We start from a table of 13 crystals of space group P4/mmm that contain ruthenium. The columns give the mean nearest-neighbour distance and elastic constant C33, which were obtained from PET-OMAD-S calculations run in UPET.

```
crystal      mean nearest-neighbour distance (Å)  C33 (GPa)
Ti2Ru3Mo                                   2.616        346
TiAl2Ru3                                   2.591        336
Ti2RuMo                                    2.659        300
CuRu                                       2.530        259
Ti2NbRu3                                   2.651        339
ScHfRu2                                    2.751        308
TiRu2Mo                                    2.614        356
Ti5Ru4W                                    2.642        360
AgRu3                                      2.643        329
TiTa4Ru5                                   2.691        318
Ga2CoRu                                    2.516        299
AlGaRu2                                    2.581        297
Ti2Al2RhRu3                                2.573        344
```

In this set of crystals, knowing the mean nearest-neighbour distance tells us little about the elastic constant C33. Of all the crystals listed, Ti5Ru4W has the highest elastic constant C33, 360 GPa, while CuRu has the lowest, 259 GPa.